### Calculated effective hole mass, formation energy and lattice parameter c for crystals of space group C2

Here are 11 crystals of space group C2 together with their effective hole mass, formation energy and lattice parameter c. These values are calculated, not measured: the method is HSE06, and the program is the unnamed code.

| crystal | hole mass (mₑ) | formation energy (eV/atom) | c (Å) |
|---|---|---|---|
| Zn3SiGe2P6 | 0.252 | -0.2801 | 7.6829 |
| Zn3Si2GeP6 | 0.279 | -0.3096 | 7.6464 |
| In2Cu2Te3S | 0.247 | -0.4606 | 6.0814 |
| Cd2Ge2As3P | 0.110 | -0.1600 | 5.9077 |
| Al2Cu2Te3S | 0.345 | -0.6002 | 5.8832 |
| AlGaCu2Te2Se2 | 0.295 | -0.5734 | 5.8501 |
| Cd2Ge2AsP3 | 0.180 | -0.1617 | 5.8357 |
| In2Cu2Se3S | 0.338 | -0.6050 | 5.7577 |
| GaAg2BSe2S2 | 0.742 | -0.4230 | 5.6308 |
| In2Cu2SeS3 | 0.413 | -0.6278 | 5.6197 |
| Cu2B2Te3S | 0.236 | -0.0513 | 5.4665 |

Here the two properties run against each other: where the formation energy is higher, the effective hole mass is usually smaller. A departure from this is found for GaAg2BSe2S2 and In2Cu2Se3S. Although the formation energy of GaAg2BSe2S2 is higher (-0.4230 eV/atom versus -0.6050 eV/atom), its effective hole mass is larger (0.742 mₑ versus 0.338 mₑ). If we sort by effective hole mass, GaAg2BSe2S2 comes out on top with 0.742 mₑ and Cd2Ge2As3P ends up last with 0.110 mₑ.